# The volume per atom and density of crystals that contain boron

This table covers 12 crystals that contain boron. Their volume per atom and density were obtained from calculations with PBE in VASP. Mean atomic masses in the table follow from the formulas and are not outputs of the calculations.

| crystal | volume per atom (Å³) | density (g/cm³) | mean atomic mass (u) |
|---|---|---|---|
| NaB12 (I4/mmm) | 9.07 | 2.2 | 11.75 |
| LaB6 (Im-3m) | 9.60 | 5.0 | 29.11 |
| PdB4 (Im-3m) | 10.59 | 4.7 | 29.93 |
| Al4B3Sb (Pm) | 14.10 | 3.9 | 32.76 |
| AlSi2B4 (C2/m) | 10.08 | 3.0 | 18.06 |
| Ru3B2 (P6_3/mmc) | 10.95 | 9.9 | 64.97 |
| SrB (P2_13) | 23.02 | 3.5 | 49.22 |
| MgB2 (P4_2/nmc) | 12.10 | 2.1 | 15.31 |
| AlSi2B (P-6m2) | 13.48 | 2.9 | 23.49 |
| Al3BN2 (I4/mmm) | 15.38 | 2.2 | 19.96 |
| Li2B3 (P-3m1) | 8.32 | 1.8 | 9.26 |
| Si2B3 (Pmmm) | 15.31 | 1.9 | 17.72 |

The density ranges from 1.8 g/cm³ for Li2B3 to 9.9 g/cm³ for Ru3B2. The mean atomic mass and the density tend to rise together in this table. SrB has a higher mean atomic mass than LaB6 (49.22 u against 29.11 u), yet its density is lower, at 3.5 g/cm³ against 5.0 g/cm³. The lower density of SrB compared with LaB6 follows entirely from its larger volume per atom, 23.02 Å³ against 9.60 Å³, which outweighs its heavier atoms.